Each of the 13 films that contain cadmium in the table was calculated with HSE06@PBE in GPAW, and the columns give the electron affinity, band gap and ionisation energy that came out. Before these calculations, the structures had already been relaxed with PBEsol.

```
crystal	crystal structure	film	electron affinity (eV)	band gap (eV)	ionisation energy (eV)
CdGeP2(110)	I-42d	6.1 Å	4.673	1.18	5.9
In2CdSe4(101)	I-42m	10.4 Å	4.472	1.80	6.3
Cd2TeS(110)	–	9 Å, S at the surface	4.258	1.69	6.0
CdS(110)	zinc blende	10.3 Å	4.116	2.48	6.6
Zn5Cd3Sn2O10(11-20)	–	8 Å, Sn at the surface	3.981	2.18	6.2
CdHgS2(11-20)	R3m	4.1 Å	3.832	2.49	6.3
MgZnCdO3(010)	Cm	5.0 Å	3.830	3.08	6.9
MgCdSeS(11-20)	P3m1	12.5 Å	3.782	3.08	6.9
CdZnS2(11-20)	–	8 Å, S at the surface	3.658	3.21	6.9
MgCdTeS(11-20)	P3m1	6.5 Å	3.448	2.85	6.3
Zn2CdHgS4(11-20)	P3m1	3.9 Å	3.407	3.46	6.9
MgZn2CdS4(11-20)	P3m1	5.9 Å	3.236	3.62	6.9
ZnCd2Te3(110)	Cmc2_1	4.4 Å	2.940	3.17	6.1
```

Sorted from the largest electron affinity to the smallest electron affinity, the list starts with CdGeP2(110) at 4.673 eV and ends with ZnCd2Te3(110) at 2.940 eV. Most crystals with a larger electron affinity show a smaller band gap, but this holds as a tendency rather than a rule. The tendency does not hold for Zn2CdHgS4(11-20) and ZnCd2Te3(110). The electron affinity of Zn2CdHgS4(11-20) is larger, 3.407 eV compared with 2.940 eV, but its band gap, 3.46 eV, is larger than that of ZnCd2Te3(110), 3.17 eV. Of the crystals in the table, 6 contain zinc. Their mean electron affinity is 3.509 eV, while the others have a mean of 4.083 eV.